Crystals of space group P4/mmm that contain nickel, calculated mean nearest-neighbour distance and maximum atomic spin moment

For 10 crystals of space group P4/mmm that contain nickel, mean nearest-neighbour distance and maximum atomic spin moment were calculated with PBEsol using VASP and are tabulated below.

| crystal | mean nearest-neighbour distance (Å) | max. spin moment of an atom (μB) |
|---|---|---|
| VCo4Ni5 | 2.4159 | 1.74 |
| Ti4Co5Ni | 2.4806 | 0.38 |
| NbZn2Ni9 | 2.4919 | 0.40 |
| FeNi6Pt | 2.4661 | 2.81 |
| Fe2Co5Ni | 2.4427 | 2.35 |
| MnNi2Si | 2.4042 | 3.44 |
| GaCo4Ni3 | 2.4422 | 1.52 |
| MnInNiCu | 2.6014 | 3.55 |
| Mn2FeNi | 2.4336 | 2.80 |
| Co5NiCu2 | 2.4380 | 1.62 |

MnInNiCu has the largest maximum atomic spin moment (3.55 μB), Ti4Co5Ni the smallest maximum atomic spin moment (0.38 μB). Here the maximum atomic spin moment says little about the mean nearest-neighbour distance. Mean maximum atomic spin moment: 3.26 μB for the 3 crystals that contain manganese, 1.55 μB for the rest.